The table lists mean nearest-neighbour distance, formation energy, band gap and density for 11 crystals of four elements, calculated with HSE06 in VASP. Whether each of these crystals can be made is beyond what these calculations show. Some are known only on paper.

<table>
<tr><th>crystal</th><th>mean nearest-neighbour distance (Å)</th><th>formation energy (eV/atom)</th><th>band gap (eV)</th><th>density (g/cm³)</th></tr>
<tr><td>La2MgTiO6 (R-3)</td><td>2.047</td><td>-3.4526</td><td>5.0</td><td>6.144</td></tr>
<tr><td>Zr2HfTiO8 (C222)</td><td>2.005</td><td>-3.5536</td><td>4.7</td><td>5.546</td></tr>
<tr><td>Y2CuAgO4 (P-3m1)</td><td>2.026</td><td>-2.5111</td><td>3.3</td><td>5.391</td></tr>
<tr><td>ZnCd3Se3S (Amm2)</td><td>2.540</td><td>-0.7564</td><td>1.5</td><td>5.243</td></tr>
<tr><td>GaInAsP (Ima2)</td><td>2.456</td><td>-0.3844</td><td>1.1</td><td>4.960</td></tr>
<tr><td>ScZn2PN4 (I-4)</td><td>1.808</td><td>-0.8373</td><td>3.4</td><td>4.792</td></tr>
<tr><td>In4CdP4S (R3m)</td><td>2.532</td><td>-0.4025</td><td>1.3</td><td>4.707</td></tr>
<tr><td>Ga4Si2SeS (I-4)</td><td>2.413</td><td>-0.3105</td><td>1.9</td><td>4.122</td></tr>
<tr><td>Mg5TeSe2S2 (Cm)</td><td>2.601</td><td>-1.3337</td><td>2.6</td><td>3.847</td></tr>
<tr><td>Mg2AlAgS4 (Aem2)</td><td>2.332</td><td>-1.1992</td><td>2.8</td><td>2.934</td></tr>
<tr><td>Na4P3C4N (Pmm2)</td><td>1.868</td><td>0.4279</td><td>3.1</td><td>1.634</td></tr>
</table>

Crystals with a larger band gap mostly have a smaller mean nearest-neighbour distance. La2MgTiO6 does not fit this trend. Its band gap is larger than that of Na4P3C4N (5.0 eV against 3.1 eV), yet its mean nearest-neighbour distance is larger (2.047 Å against 1.868 Å).